This table collects LDA results for the maximum atomic spin moment, Fermi velocity and density of states near the Fermi level of 16 crystals of three elements. I performed the calculations with FLEUR. The structures used here had been relaxed beforehand with PBEsol, a different method.

```json
[
  {"crystal": "Al2CoAg", "structure": "P4mm", "max. spin moment of an atom (μB)": 0.592, "mean Fermi velocity (×10⁵ m/s)": 3.7, "DOS within 0.2 eV of the Fermi level (states/eV per atom)": 0.557},
  {"crystal": "LuVCd", "structure": "I4mm", "max. spin moment of an atom (μB)": 2.084, "mean Fermi velocity (×10⁵ m/s)": 1.7, "DOS within 0.2 eV of the Fermi level (states/eV per atom)": 1.463},
  {"crystal": "Al2CoIr", "structure": "P4/mmm", "max. spin moment of an atom (μB)": 0.000, "mean Fermi velocity (×10⁵ m/s)": 3.4, "DOS within 0.2 eV of the Fermi level (states/eV per atom)": 0.369},
  {"crystal": "MnFePt", "structure": "P3m1", "max. spin moment of an atom (μB)": 2.683, "mean Fermi velocity (×10⁵ m/s)": 2.1, "DOS within 0.2 eV of the Fermi level (states/eV per atom)": 1.577},
  {"crystal": "Mn2CdSi", "structure": "P4/mmm", "max. spin moment of an atom (μB)": 2.099, "mean Fermi velocity (×10⁵ m/s)": 3.5, "DOS within 0.2 eV of the Fermi level (states/eV per atom)": 0.648},
  {"crystal": "CoNiPt2", "structure": "Pmmm", "max. spin moment of an atom (μB)": 1.788, "mean Fermi velocity (×10⁵ m/s)": 3.0, "DOS within 0.2 eV of the Fermi level (states/eV per atom)": 1.284},
  {"crystal": "ErNiSb", "structure": "half-Heusler", "max. spin moment of an atom (μB)": 2.579, "mean Fermi velocity (×10⁵ m/s)": 0.4, "DOS within 0.2 eV of the Fermi level (states/eV per atom)": 3.989},
  {"crystal": "AlCoNi", "structure": "half-Heusler", "max. spin moment of an atom (μB)": 1.128, "mean Fermi velocity (×10⁵ m/s)": 1.6, "DOS within 0.2 eV of the Fermi level (states/eV per atom)": 1.676},
  {"crystal": "CoNiCu2", "structure": "R-3m", "max. spin moment of an atom (μB)": 1.445, "mean Fermi velocity (×10⁵ m/s)": 2.9, "DOS within 0.2 eV of the Fermi level (states/eV per atom)": 1.031},
  {"crystal": "AlCu2Mo", "structure": "F-43m", "max. spin moment of an atom (μB)": 0.000, "mean Fermi velocity (×10⁵ m/s)": 2.0, "DOS within 0.2 eV of the Fermi level (states/eV per atom)": 1.132},
  {"crystal": "FePtB2", "structure": "Amm2", "max. spin moment of an atom (μB)": 0.862, "mean Fermi velocity (×10⁵ m/s)": 2.6, "DOS within 0.2 eV of the Fermi level (states/eV per atom)": 0.600},
  {"crystal": "Ti2MnFe", "structure": "P4/mmm", "max. spin moment of an atom (μB)": 0.424, "mean Fermi velocity (×10⁵ m/s)": 3.6, "DOS within 0.2 eV of the Fermi level (states/eV per atom)": 0.760},
  {"crystal": "CdCoS2", "structure": "R3m", "max. spin moment of an atom (μB)": 1.217, "mean Fermi velocity (×10⁵ m/s)": 3.1, "DOS within 0.2 eV of the Fermi level (states/eV per atom)": 0.696},
  {"crystal": "TiMnCo2", "structure": "Heusler", "max. spin moment of an atom (μB)": 2.835, "mean Fermi velocity (×10⁵ m/s)": 2.6, "DOS within 0.2 eV of the Fermi level (states/eV per atom)": 0.561},
  {"crystal": "TaRu2Ge", "structure": "P4/mmm", "max. spin moment of an atom (μB)": 0.000, "mean Fermi velocity (×10⁵ m/s)": 2.6, "DOS within 0.2 eV of the Fermi level (states/eV per atom)": 0.977},
  {"crystal": "MnCo2Si", "structure": "Heusler", "max. spin moment of an atom (μB)": 2.800, "mean Fermi velocity (×10⁵ m/s)": 4.2, "DOS within 0.2 eV of the Fermi level (states/eV per atom)": 0.383}
]
```

No consistent trend links the density of states near the Fermi level to the maximum atomic spin moment among these crystals. Averaged over the 4 crystals that contain aluminium, the maximum atomic spin moment is 0.430 μB. The remaining crystals average 1.735 μB.